Surface energy and mean nearest-neighbour distance in films with (11-20) faces

Values of surface energy and mean nearest-neighbour distance are given for 12 films with (11-20) faces. All were obtained from MACE-MPA-0 calculations performed with MACE.

```
crystal          crystal structure    film  surface energy (J/m²)  mean nearest-neighbour distance (Å)
CrMoCN(11-20)                 P3m1   7.0 Å                  2.176                               1.9824
NbAlN2(11-20)                 R-3m   8.6 Å                  2.063                               2.0264
Ti2CN(11-20)                  R-3m   7.6 Å                  3.181                               2.0623
Ta2Nb2C3(11-20)                R3m   6.2 Å                  2.771                               2.0974
Cd2SeS(11-20)                  R3m   8.6 Å                  0.265                               2.5586
GaIn3As4(11-20)                R3m  10.8 Å                  0.467                               2.5854
CaAl2Si2(11-20)              P-3m1   8.3 Å                  0.935                               2.5911
PtTe2(11-20)             CdI2 type   8.1 Å                  0.670                               2.6278
AgAu(11-20)                WC type   5.8 Å                  0.797                               2.7955
Pb3Se2S(11-20)               P-3m1   6.4 Å                  0.430                               2.9302
TlBiSe2(11-20)                R-3m   6.5 Å                  0.402                               2.9972
BaSrPI(11-20)                  R3m   4.6 Å                  0.445                               3.0243
```

BaSrPI(11-20) has the largest mean nearest-neighbour distance in the table, 3.0243 Å. The smallest value, 1.9824 Å, belongs to CrMoCN(11-20). Where the mean nearest-neighbour distance is larger, the surface energy is mostly lower. AgAu(11-20) and Cd2SeS(11-20) are one exception. AgAu(11-20) has the larger mean nearest-neighbour distance of the two, 2.7955 Å compared with 2.5586 Å, while its surface energy, 0.797 J/m², is higher than that of Cd2SeS(11-20), 0.265 J/m².